Values of elastic constant C11, Debye temperature, density and elastic constant C33 for 13 crystals that contain cadmium. They were calculated in LAMMPS with Stillinger-Weber.

\begin{tabular}{lrrrr}
\hline
crystal & C11 (GPa) & elastic Debye temperature (K) & density (g/cm³) & C33 (GPa) \\
\hline
CdTe (P6\_422) & 55.5 & 125 & 6.216 & 72.6 \\
Cd5HgSeS5 (P31m) & 111.9 & 291 & 5.472 & 115.4 \\
Cd4Hg2Se5S (P3m1) & 94.2 & 228 & 6.467 & 97.4 \\
Cd3TeS2 (I-4m2) & 90.3 & 261 & 5.303 & 88.8 \\
Cd3HgTe2SeS (P3m1) & 77.3 & 205 & 6.277 & 87.5 \\
Zn2CdHgS4 (P3m1) & 133.8 & 296 & 5.339 & 132.1 \\
CdZnS2 (P3m1) & 138.4 & 344 & 4.532 & 135.2 \\
Cd2HgTe3 (I-4m2) & 68.7 & 170 & 6.601 & 60.9 \\
CdS (wurtzite) & 118.8 & 332 & 4.830 & 123.2 \\
Cd4HgS5 (I-4m2) & 115.6 & 299 & 5.407 & 104.7 \\
Cd5Te4Se (I-4m2) & 75.2 & 199 & 5.854 & 67.3 \\
Cd4TeSe2S (P-42m) & 84.0 & 248 & 5.602 & 83.9 \\
Zn2CdS3 (I-4m2) & 134.2 & 313 & 4.399 & 104.8 \\
\hline
\end{tabular}

The elastic constant C11 follows the Debye temperature in most cases. A higher Debye temperature tends to mean a higher elastic constant C11. Compare Cd3TeS2 with Cd4Hg2Se5S. Cd3TeS2 has the higher Debye temperature (261 K against 228 K), but its elastic constant C11 is lower (90.3 GPa against 94.2 GPa). CdZnS2 has the highest Debye temperature in the table, 344 K. CdTe has the lowest Debye temperature, 125 K. The mean Debye temperature is 282 K over the 10 crystals that contain sulfur. Over the others it is 165 K.